17 crystals that contain lithium listed. Their band gaps were calculated with TPSS, run in Quantum ESPRESSO. Crystal structures: relaxed with PBEsol first. The values here were calculated on those. Mean atomic mass was taken from the chemical formula. No calculation involved.

| crystal | band gap (eV) | mean atomic mass (u) |
|---|---|---|
| LiZr2Hf (Pmm2) | 0.000 | 92.0 |
| LiHgP (half-Heusler) | 0.000 | 79.5 |
| LiI (rock salt) | 4.552 | 66.9 |
| LiTaO3 (R3c) | 3.942 | 47.2 |
| LiAgCl2 (P4/mmm) | 1.536 | 46.4 |
| LiBr (CsCl type) | 3.289 | 43.4 |
| Li4Br3Cl (Pm-3m) | 5.609 | 37.9 |
| Li2BrCl (P4/mmm) | 5.904 | 32.3 |
| Li3Ag (P6_3/mmc) | 0.000 | 32.2 |
| LiNbO3 (R3c) | 3.662 | 29.6 |
| LiBrF6 (R-3) | 3.888 | 25.1 |
| LiCl (rock salt) | 6.758 | 21.2 |
| NaLiCrO4 (Cmcm) | 2.813 | 20.8 |
| Li2MnF5 (C2/c) | 1.109 | 20.5 |
| Li2SiO3 (Cmc2_1) | 5.518 | 15.0 |
| Li4PC2N3 (Amm2) | 2.567 | 12.5 |
| LiH (rock salt) | 3.460 | 4.0 |

Band gap and mean atomic mass do not follow each other here in any clear way.